### Crystals that contain lanthanum compared by mean nearest-neighbour distance, density, minimum direct gap and effective hole mass

We calculated the mean nearest-neighbour distance, density, minimum direct gap and effective hole mass for 10 crystals that contain lanthanum, using PBE in VASP, and collected the results in the table that follows.

```
crystal,mean nearest-neighbour distance (Å),density (g/cm³),minimum direct gap (eV),hole mass (mₑ)
LaScO3 (Pnma),2.171,5.7,3.9,1.0
La2YTaO7 (Cmmm),2.163,6.7,3.4,2.1
LaAl2BiO6 (R3),2.019,7.4,3.3,2.5
La2SnPbO6 (R-3),2.207,7.0,3.0,2.0
La2Ti2O7 (Fd-3m),2.076,5.6,2.8,0.7
Na2LaLuS4 (C2/m),2.781,4.2,2.5,0.7
LaLuS3 (P3m1),2.753,5.6,2.3,0.4
LaYCdO4 (I4mm),2.130,6.2,2.1,1.2
LaCuTeO (P4/nmm),2.537,6.9,1.2,0.4
La2SnPbS6 (I4/m),2.630,5.1,1.0,0.5
```

Of all the crystals here, the mean nearest-neighbour distance is largest for Na2LaLuS4 (2.781 Å) and smallest for LaAl2BiO6 (2.019 Å). Looking across the table, a larger effective hole mass tends to come with a smaller mean nearest-neighbour distance. Compare La2SnPbO6 with La2Ti2O7. The effective hole mass is larger for La2SnPbO6 (2.0 mₑ against 0.7 mₑ), but the mean nearest-neighbour distance of La2SnPbO6 is larger (2.207 Å against 2.076 Å). Likewise, if you compare Na2LaLuS4 with LaCuTeO, you find that the effective hole mass of Na2LaLuS4 is larger, at 0.7 mₑ versus 0.4 mₑ, but the mean nearest-neighbour distance of Na2LaLuS4 (2.781 Å) is larger than that of LaCuTeO (2.537 Å).